Comparing mean nearest-neighbour distance, product of resistivity and mean free path and Drude plasma energy across crystals that contain palladium

The following table covers 7 crystals that contain palladium. It shows their calculated mean nearest-neighbour distance, product of resistivity and mean free path and Drude plasma energy, obtained with PBEsol in Quantum ESPRESSO 7.5.

```json
[
  {"crystal": "Ag3Pd", "structure": "Cu3Au type", "mean nearest-neighbour distance (Å)": 2.83, "resistivity × mean free path (×10⁻¹⁶ Ω m²)": 9.8, "Drude plasma energy (eV)": 7.29},
  {"crystal": "InPd", "structure": "WC type", "mean nearest-neighbour distance (Å)": 2.75, "resistivity × mean free path (×10⁻¹⁶ Ω m²)": 9.4, "Drude plasma energy (eV)": 6.97},
  {"crystal": "PdSb", "structure": "NiAs type", "mean nearest-neighbour distance (Å)": 2.74, "resistivity × mean free path (×10⁻¹⁶ Ω m²)": 10.1, "Drude plasma energy (eV)": 6.78},
  {"crystal": "CdPd", "structure": "WC type", "mean nearest-neighbour distance (Å)": 2.79, "resistivity × mean free path (×10⁻¹⁶ Ω m²)": 9.8, "Drude plasma energy (eV)": 6.67},
  {"crystal": "CoPd", "structure": "WC type", "mean nearest-neighbour distance (Å)": 2.60, "resistivity × mean free path (×10⁻¹⁶ Ω m²)": 7.0, "Drude plasma energy (eV)": 6.36},
  {"crystal": "PdRuGe", "structure": "half-Heusler", "mean nearest-neighbour distance (Å)": 2.48, "resistivity × mean free path (×10⁻¹⁶ Ω m²)": 7.4, "Drude plasma energy (eV)": 5.99},
  {"crystal": "PdTe2", "structure": "CdI2 type", "mean nearest-neighbour distance (Å)": 2.71, "resistivity × mean free path (×10⁻¹⁶ Ω m²)": 12.2, "Drude plasma energy (eV)": 5.87}
]
```

On the whole, a larger mean nearest-neighbour distance goes with a higher Drude plasma energy in this table. A few crystals may not follow this. CdPd and InPd go against this tendency. CdPd has the larger mean nearest-neighbour distance of the two (2.79 Å and 2.75 Å), but its Drude plasma energy of 6.67 eV is lower than that of InPd, which is 6.97 eV. Ag3Pd has the largest mean nearest-neighbour distance in the table, 2.83 Å. At the other end, PdRuGe has the smallest mean nearest-neighbour distance, 2.48 Å.